**Calculated Fermi velocities of crystals that contain titanium**

The table covers 7 crystals that contain titanium. Its columns give the Fermi velocities, as calculated with PBEsol in FLEUR. The calculations used structures relaxed beforehand with r2SCAN. The mean atomic mass depends only on the formula. The calculations do not affect it.

| crystal | mean atomic mass (u) | mean Fermi velocity (×10⁵ m/s) |
|---|---|---|
| TiC (rock salt) | 29.94 | 5.61 |
| Ti2SiN (R3m) | 34.46 | 5.34 |
| TiSi (NiAs type) | 37.98 | 4.82 |
| TiGe (NiAs type) | 60.25 | 3.23 |
| TiAlCo (half-Heusler) | 44.59 | 3.13 |
| TiSn (NiAs type) | 83.29 | 2.90 |
| TiTaCuRu (P4mm) | 98.36 | 2.77 |

The mean atomic mass and the Fermi velocity tend to move in opposite directions. A higher mean atomic mass usually goes with a lower Fermi velocity. The tendency does not hold for TiGe and TiAlCo. The mean atomic mass of TiGe is higher: 60.25 u against 44.59 u. But its Fermi velocity is higher: 3.23 ×10⁵ m/s against 3.13 ×10⁵ m/s. Going down the group gives the series TiSi 4.82 ×10⁵ m/s, TiGe 3.23 ×10⁵ m/s, TiSn 2.90 ×10⁵ m/s. The Fermi velocity drops at every step.